Calculated interlayer binding energy and band gap for sheets that contain indium

Here are calculated interlayer binding energy and band gap for 6 sheets that contain indium. The calculations were done with PBE+D3(BJ) in VASP 6.6.1.

```
crystal                              form  binding energy of the two layers (J/m²)  band gap (eV)
InSe              turned 180°, Se over Se                                     0.18           1.20
GaInS2                 parallel, S over S                                     0.19           1.58
YInCl2            turned 180°, Cl over Cl                                     0.19           0.00
InAuSe2           turned 180°, Au over In                                     0.37           0.00
InSbTe2Se            parallel, Te over In                                     0.41           0.00
ZnIn2S4    turned 180°, S over a deeper S                                     0.51           0.00
```

Of all entries, ZnIn2S4 has the highest interlayer binding energy, at 0.51 J/m², and InSe has the lowest, at 0.18 J/m². I see a general tendency for a higher interlayer binding energy to go with a smaller band gap. One case against the trend: for GaInS2 the interlayer binding energy is 0.19 J/m² and the band gap is 1.58 eV, for InSe the interlayer binding energy is 0.18 J/m² and the band gap is 1.20 eV. The higher interlayer binding energy here comes with the larger band gap.